# Crystals of space group Pmmn and their density of states near the Fermi level and net spin moment per atom

Below are 8 crystals of space group Pmmn. Their density of states near the Fermi level and net spin moment per atom were calculated with PBEsol. The program was GPAW. Note the difference between the columns. The mean atomic mass follows from the formula, not from the calculations.

```json
[
  {"crystal": "NaCoO2", "DOS within 0.2 eV of the Fermi level (states/eV per atom)": 0.8, "mean atomic mass (u)": 28.48, "net moment per atom (μB)": 0.161},
  {"crystal": "AlCo3", "DOS within 0.2 eV of the Fermi level (states/eV per atom)": 1.2, "mean atomic mass (u)": 50.95, "net moment per atom (μB)": 0.911},
  {"crystal": "FeNi", "DOS within 0.2 eV of the Fermi level (states/eV per atom)": 0.9, "mean atomic mass (u)": 57.27, "net moment per atom (μB)": 1.563},
  {"crystal": "FeNi3", "DOS within 0.2 eV of the Fermi level (states/eV per atom)": 0.9, "mean atomic mass (u)": 57.98, "net moment per atom (μB)": 1.129},
  {"crystal": "CoNi", "DOS within 0.2 eV of the Fermi level (states/eV per atom)": 1.1, "mean atomic mass (u)": 58.81, "net moment per atom (μB)": 1.155},
  {"crystal": "NiCu", "DOS within 0.2 eV of the Fermi level (states/eV per atom)": 1.0, "mean atomic mass (u)": 61.12, "net moment per atom (μB)": 0.144},
  {"crystal": "Ni3Pd", "DOS within 0.2 eV of the Fermi level (states/eV per atom)": 1.9, "mean atomic mass (u)": 70.62, "net moment per atom (μB)": 0.585},
  {"crystal": "Fe2TeSe", "DOS within 0.2 eV of the Fermi level (states/eV per atom)": 1.0, "mean atomic mass (u)": 79.57, "net moment per atom (μB)": 0.795}
]
```

Sort the crystals by net spin moment per atom. The mean atomic mass then follows no clear trend.